The table below lists the band gaps of 17 crystals that contain oxygen, as calculated with PBE0@PBE in GPAW 26.7.0. The structures used here were obtained beforehand by relaxation with PBE. The values of the mean atomic mass follow directly from the chemical formula and are not calculated results.

\begin{tabular}{lrr}
\hline
crystal & mean atomic mass (u) & band gap (eV) \\
\hline
LuAgO2 (R-3m) & 79 & 3.00 \\
Ta2Ge2O7 (Fd-3m) & 56 & 4.35 \\
SiO2 (P4\_2/mnm) & 20 & 7.91 \\
CdCO3 (R-3c) & 34 & 5.18 \\
Al2GeSnO6 (R3) & 34 & 2.89 \\
Ta2O5 (Cmmm) & 63 & 4.61 \\
Ta2Pb4O9 (P-3m1) & 89 & 4.13 \\
Ba3CaNb2O9 (P6\_3/mmc) & 52 & 5.77 \\
HfO2 (P4\_2/nmc) & 70 & 7.23 \\
BaHf2SnO6 (Amm2) & 71 & 5.23 \\
LaTaPb2O6 (Amm2) & 83 & 4.64 \\
Ga2PbO4 (Ama2) & 59 & 5.49 \\
SiGeSn2O8 (Immm) & 39 & 3.61 \\
LaYTa2O8 (P2) & 60 & 6.57 \\
ZnCdGe2O6 (R3) & 42 & 4.01 \\
Sr3LiTaO6 (R-3c) & 50 & 6.33 \\
Y4AsClO4 (P2/m) & 53 & 2.50 \\
\hline
\end{tabular}

Of the crystals listed, SiO2 has the largest band gap, at 7.91 eV, and Y4AsClO4 the smallest, at 2.50 eV. Within this table, the band gap gives no clear indication of the mean atomic mass.

A similar band gap does not imply a similar mean atomic mass: CdCO3 and BaHf2SnO6, at 5.18 eV and 5.23 eV, have a mean atomic mass of 34 u and 71 u respectively. A mean band gap of 3.71 eV is found for the 4 crystals that contain germanium, compared with 5.28 eV for the rest. Some of the crystals considered here exist only on paper, and calculations of this kind give no indication of whether all of them can be made.